# Calculated densities of states near the Fermi level of crystals of two elements

In this round I calculated densities of states near the Fermi level for 14 crystals of two elements using Quantum ESPRESSO with PBEsol, and I list the values here. The crystal structures used here had already been relaxed with LDA before I ran these calculations. I list the mean atomic mass for reference. It comes from the chemical formula, not from the calculations.

| crystal | DOS within 0.2 eV of the Fermi level (states/eV per atom) | mean atomic mass (u) |
|---|---|---|
| NbRe5 (Cmmm) | 0.9 | 171 |
| ZnAu3 (R-3m) | 0.3 | 164 |
| In4Ag3 (I4/mmm) | 0.3 | 112 |
| HfSi (Pnma) | 0.2 | 103 |
| CaPd5 (P6/mmm) | 0.8 | 95 |
| CoMo2 (fluorite) | 1.3 | 84 |
| Zr2Cu (I4/mmm) | 0.6 | 82 |
| SiGe7 (R3) | 0.2 | 67 |
| Ge7C (R3) | 0.2 | 65 |
| ZrSi (Cmmm) | 0.4 | 60 |
| MoN (P6_3/mmc) | 0.4 | 55 |
| NbO2 (P4_2/mnm) | 0.5 | 42 |
| MnSi (P2_13) | 0.7 | 42 |
| VO2 (P4_2/mnm) | 0.8 | 28 |

I see no clear relation between mean atomic mass and density of states near the Fermi level in this table.